## Calculated degrees of spin polarisation near the Fermi level of crystals of space group R-3m that contain cobalt

The table below lists the degrees of spin polarisation near the Fermi level I have calculated so far for 6 crystals of space group R-3m that contain cobalt, using PBEsol in SIESTA. The starting point was a set of structures relaxed earlier with PBE. The mean atomic mass in the table is not a calculated result. It follows directly from the formula of each crystal.

```
crystal,mean atomic mass (u),degree of spin polarisation (%)
Co2Au3,142,75.5
Co2Ag3,88,72.9
Co2Cu3,62,62.8
Fe3Co2,57,66.7
MnCoS2,44,7.0
Al3Co,35,21.3
```

Broadly, a crystal with a higher mean atomic mass also has a higher degree of spin polarisation near the Fermi level in these results. The trend fails for Co2Cu3 and Fe3Co2. Co2Cu3 leads in mean atomic mass, 62 u to 57 u, and yet its degree of spin polarisation near the Fermi level of 62.8 % is lower than the 66.7 % of Fe3Co2. Replacing one element by the members below it in its group raises the degree of spin polarisation near the Fermi level at every step: Co2Cu3 62.8 %, Co2Ag3 72.9 %, Co2Au3 75.5 %. Of the crystals in the table, Co2Au3 has the highest degree of spin polarisation near the Fermi level (75.5 %) and MnCoS2 the lowest degree of spin polarisation near the Fermi level (7.0 %).